# Calculated outward shift of the neighbours, maximum shift of a host atom and defect formation energy of silicon vacancies in crystals that contain silicon

The table below lists the outward shift of the neighbours, maximum shift of a host atom and defect formation energy of 6 silicon vacancies in crystals that contain silicon, all calculated at the PET-OMat-S level with UPET.

```
crystal	crystal structure	defect	mean outward shift of neighbours (Å)	max. shift of a host atom (Å)	defect formation energy (eV)
Si3Sn	R-3m	Si vacancy (next to 1 Si and 3 Sn), cell of 31 atoms	-0.34	0.5	1.4
Si5Sn	P3m1	Si vacancy (site 2 of 5), cell of 23 atoms	-0.19	0.5	3.3
Si2GeSn	P3m1	Si vacancy (next to 1 Si and 3 Sn), cell of 35 atoms	-0.33	0.4	1.5
V5Si3	P6_3/mcm	Si vacancy, cell of 31 atoms	-0.03	0.2	2.1
CoNi3Si8	Pm-3m	Si vacancy, cell of 23 atoms	0.02	0.1	1.5
TiPtSi	I-4m2	Si vacancy, −0.8% biaxial strain in the (001) plane, cell of 23 atoms	0.05	0.1	3.6
```

In most cases, the crystal with the larger outward shift of the neighbours of a given pair is the one with the smaller maximum shift of a host atom. Compare the Si vacancy in Si5Sn with the Si vacancy in Si2GeSn. With -0.19 Å against -0.33 Å, the Si vacancy in Si5Sn has a larger outward shift of the neighbours, yet its maximum shift of a host atom of 0.5 Å is larger than the 0.4 Å of the Si vacancy in Si2GeSn. If one separates the 3 crystals that contain tin from the others, the mean outward shift of the neighbours is -0.29 Å in the first group and 0.01 Å in the second. Each defect is treated as neutral, with its energy referred to the pure elements as the source or sink of atoms.